The table lists 9 crystals of space group Amm2 with their bulk modulus, band gap and transverse speed of sound. All values were calculated with r2SCAN in the unnamed plane-wave code.

```
crystal	bulk modulus (GPa)	band gap (eV)	transverse speed of sound (km/s)
AlInBi2	41.7	0.0	1.7
ScVPb2O6	82.6	2.3	2.2
GaIn3As2P2	65.7	0.5	2.6
WMoO6	129.8	1.9	3.3
Hf3Ta5N8	323.4	0.0	3.6
HfTi3N2	210.6	0.0	3.9
W2Si3Ge	222.2	0.0	4.3
TiPN3	190.0	0.9	4.6
MgZnSi4O10	196.3	4.7	4.8
```

Of all crystals here, Hf3Ta5N8 has the highest bulk modulus. Its value is 323.4 GPa. The lowest bulk modulus belongs to AlInBi2, with 41.7 GPa. As a rule, the bulk modulus is higher where the transverse speed of sound is higher. The rule does not always hold. Among the departures from this tendency is TiPN3. Its transverse speed of sound of 4.6 km/s exceeds the 3.6 km/s of Hf3Ta5N8, whereas its bulk modulus (190.0 GPa) is lower than the 323.4 GPa found for Hf3Ta5N8. A further case does not fit either. For MgZnSi4O10 the transverse speed of sound is 4.8 km/s, and for W2Si3Ge it is 4.3 km/s. The transverse speed of sound of MgZnSi4O10 is therefore higher. Its bulk modulus, however, is lower: 196.3 GPa for MgZnSi4O10 and 222.2 GPa for W2Si3Ge. The bulk modulus averages 241.3 GPa over the 3 crystals that contain nitrogen. Over the other crystals it averages 123.0 GPa.